# Films with (100) faces: electron affinity, minimum direct gap and ionisation energy

Here we compare 14 films with (100) faces. For each, the table gives the electron affinity, minimum direct gap and ionisation energy. These were calculated with r2SCAN, using VASP. Structure relaxation was done separately, with PBEsol.

```
crystal            crystal structure                    film  electron affinity (eV)  minimum direct gap (eV)  ionisation energy (eV)
ZrO2(100)                          –   8 Å, O at the surface                   3.593                      4.0                   7.639
SiGeN2O(100)                    P2_1                   9.6 Å                   3.574                      3.6                   7.033
SnO2(100)                   P4_2/mnm                   4.8 Å                   6.174                      2.4                   8.411
ZnCd4Se2S3(100)                 Imm2                   6.2 Å                   3.864                      2.2                   6.055
Al3AsP2(100)                       –  8 Å, As at the surface                   4.319                      1.9                   5.936
AlIn4As5(100)                  I-4m2                   4.3 Å                   3.548                      1.8                   5.346
MgCd4Te3Se2(100)               I-4m2                   6.7 Å                   3.669                      1.8                   5.443
Zn3Hg2Te5(100)                 I-4m2                   6.6 Å                   3.816                      1.3                   5.084
AlGa4As5(100)                    I-4                  13.5 Å                   3.680                      1.3                   4.699
Si3Sn(100)                      Pmma         7.9 Å, H-capped                   3.652                      1.2                   4.803
YScInN3(100)                    C2/m                  14.7 Å                   2.363                      0.9                   3.233
In2BAsP2(100)                  I-4m2                   3.8 Å                   3.995                      0.5                   4.467
CoSbS(100)                    Pmn2_1                   3.6 Å                   4.622                      0.4                   4.944
Sr2Zn2BiAsF2(100)                  –  8 Å, Bi at the surface                   2.534                      0.3                   2.861
```

A higher ionisation energy usually means a larger minimum direct gap in this table. The link is a tendency, not an exact one. Compare CoSbS(100) with AlGa4As5(100). The ionisation energy of CoSbS(100) is higher, 4.944 eV against 4.699 eV. But the minimum direct gap of CoSbS(100) is smaller, 0.4 eV against 1.3 eV.

Among the crystals that contain oxygen, 3 in all, the mean minimum direct gap is 3.3 eV. Among the remaining ones it is 1.2 eV. ZrO2(100) has the largest minimum direct gap here, 4.0 eV. Sr2Zn2BiAsF2(100) has the smallest, 0.3 eV.